### Table of band gap and minimum optical phonon frequency for crystals that contain magnesium

The band gap and minimum optical phonon frequency in this table come from PBE calculations in the unnamed code and cover 7 crystals that contain magnesium.

| crystal | structure | band gap (eV) | min. optical phonon at Γ (cm⁻¹) |
|---|---|---|---|
| MgAlAu2 | P6_3/mmc | 0.000 | 38 |
| Mg3InB | Pm-3m | 0.000 | 99 |
| Mg3Zn4CdO8 | Pm | 1.236 | 64 |
| LiMgC12 | P6/mmm | 0.000 | 88 |
| MgCdTe2 | R3m | 1.238 | 34 |
| MgAu2SiS4 | Pmn2_1 | 1.771 | 23 |
| Na4Mg2CS2 | P4/mmm | 0.000 | 81 |

- On the whole, minimum optical phonon frequency falls as band gap rises in this table, with some exceptions.
- One exception is Mg3Zn4CdO8: its band gap is larger than that of MgAlAu2 (1.236 eV against 0.000 eV), yet its minimum optical phonon frequency is higher (64 cm⁻¹ against 38 cm⁻¹).
- The highest minimum optical phonon frequency in the table belongs to Mg3InB (99 cm⁻¹), the lowest to MgAu2SiS4 (23 cm⁻¹).